# Calculated density of states near the Fermi level and density of crystals of two elements

The values in the table are not measured but calculated: density of states near the Fermi level and density for 13 crystals of two elements, obtained with PBE+D3 in GPAW.

```
crystal     structure  DOS within 0.2 eV of the Fermi level (states/eV per atom)  density (g/cm³)
CdSe        NiAs type                                                       0.02            6.881
ZnCu             R-3m                                                       0.27            8.606
LiAg2           P-3m1                                                       0.27            7.713
LiHg        CsCl type                                                       0.30            9.755
Ga2Au    antifluorite                                                       0.31            9.760
NaIn2          I4/mmm                                                       0.32            5.422
BaSi             Cmcm                                                       0.34            4.468
BaSn             Cmcm                                                       0.40            5.425
NaSn2          I4/mmm                                                       0.46            5.321
AuSn2        fluorite                                                       0.55            9.526
CaHg        CsCl type                                                       0.57            7.546
CuSe           P4/nmm                                                       0.70            6.499
LuHg        CsCl type                                                       0.70           13.152
```

If we sort the crystals by density, the density of states near the Fermi level goes up and down without a clear pattern.